### Crystals of space group P1 that contain phosphorus: bulk modulus, formation energy, density and Young's modulus

This table holds calculated bulk modulus, formation energy, density and Young's modulus for 14 crystals of space group P1 that contain phosphorus. The method is PET-OMAD-S, the program UPET 0.3.1.

```
crystal         bulk modulus (GPa)  formation energy (eV/atom)  density (g/cm³)  Young's modulus (GPa)
In2CdSnAs3P                   54.5                       -0.13            5.429                  66.86
AlIn4SbAs3P                   55.2                       -0.21            5.214                  67.30
AlGa10SbP12                   73.1                       -0.32            4.062                  72.65
AlIn4SbAsP3                   59.4                       -0.22            4.897                  72.92
GaIn5As2P4                    62.1                       -0.22            5.012                  76.54
Al3GaIn8P12                   70.1                       -0.30            4.225                  85.64
Al3In3AsP5                    71.0                       -0.36            3.915                  87.28
Ga7Sb3As2P2                   60.1                       -0.23            5.241                  88.32
Al5InAs3P3                    72.1                       -0.44            3.508                  92.56
Al3Ga2InAs3P3                 70.4                       -0.38            4.043                  92.71
Al6Ga4In2As3P9                73.9                       -0.41            3.740                  97.51
Al2Ga3InP6                    77.4                       -0.41            3.708                 101.80
In4B2As3P3                    75.8                       -0.05            5.219                 102.28
B3PC6N2                      322.7                       -0.01            3.426                 740.47
```

A higher bulk modulus tends to go with a lower density. Exceptions exist. For In4B2As3P3, the bulk modulus is 75.8 GPa and the density 5.219 g/cm³, for Al3Ga2InAs3P3 they are 70.4 GPa and 4.043 g/cm³, so the bulk modulus of In4B2As3P3 is higher while its density is higher.

The density ranges from 3.426 g/cm³ for B3PC6N2 to 5.429 g/cm³ for In2CdSnAs3P. For the 10 crystals that contain arsenic, the mean density is 4.622 g/cm³. For the rest it is 3.855 g/cm³.